## Density, lattice parameter a and density of states near the Fermi level of crystals with the rock-salt structure

The values below are calculated with LAK in VASP 6.6.1 and cover the density, lattice parameter a and density of states near the Fermi level of 8 crystals with the rock-salt structure. The calculations do not produce the mean atomic mass, which follows from the chemical formula.

```
crystal,density (g/cm³),a (Å),mean atomic mass (u),DOS within 0.2 eV of the Fermi level (states/eV per atom)
YSb,5.625,6.29,105.3,0.106
YSe,5.627,5.83,83.9,0.505
ZrP,5.352,5.33,61.1,0.457
GdN,8.970,5.02,85.6,0.019
ZrO,7.144,4.64,53.6,0.487
TaN,14.810,4.44,97.5,0.406
VN,6.063,4.14,32.5,0.831
VH,5.547,3.96,26.0,0.761
```

The density of states near the Fermi level ranges from 0.019 states/eV per atom for GdN to 0.831 states/eV per atom for VN. Crystals with a higher mean atomic mass tend to have a lower density of states near the Fermi level, although the trend is not strict. YSb departs from this trend: its mean atomic mass is higher than that of GdN (105.3 u against 85.6 u), yet its density of states near the Fermi level is higher (0.106 states/eV per atom against 0.019 states/eV per atom).